# Calculated density, formation energy and mean nearest-neighbour distance in crystals of space group F-43m

Here 11 crystals of space group F-43m are listed with density, formation energy and mean nearest-neighbour distance. These values were calculated in UPET with PET-OMat-S. No calculation enters the mean atomic mass. It is fixed by the composition.

```
crystal    density (g/cm³)  mean atomic mass (u)  formation energy (eV/atom)  mean nearest-neighbour distance (Å)
Co4NiPdS8             5.15                 46.95                     -0.4331                                 2.23
LaGdPt4              15.08                179.41                     -1.0868                                 2.91
ZrAg5                 9.27                105.10                      0.0694                                 2.87
LaGdAu4              13.43                180.67                     -0.5547                                 3.03
CaAu5                14.06                170.82                     -0.4344                                 2.93
MnGaFeCo              8.66                 59.86                     -0.1448                                 2.46
ZnCo4CuS8             4.73                 44.37                     -0.4742                                 2.26
CrFeCoSi              7.18                 48.71                     -0.2416                                 2.45
MnAlCoSn              7.10                 64.89                      0.1431                                 2.70
ErYCdAg               7.95                119.11                     -0.3363                                 3.19
ZrHfFe4               9.59                 82.18                     -0.3035                                 2.61
```

At 15.08 g/cm³, LaGdPt4 has the highest density in the table. At the other end stands ZnCo4CuS8, with 4.73 g/cm³. The mean atomic mass and the density tend to rise together in this table.

The tendency fails for ErYCdAg and ZrHfFe4. The mean atomic mass is 119.11 u for ErYCdAg and 82.18 u for ZrHfFe4. The density is 7.95 g/cm³ for ErYCdAg and 9.59 g/cm³ for ZrHfFe4, so that of ErYCdAg is lower. Each atom of ErYCdAg occupies 24.88 Å³. Each atom of ZrHfFe4 occupies 14.23 Å³. This is why ErYCdAg is less dense, even with heavier atoms. Density is the mean atomic mass divided by the volume per atom. Split the table by whether the crystals contain cobalt. The 5 that do have a mean density of 6.56 g/cm³. The others have a mean of 11.56 g/cm³.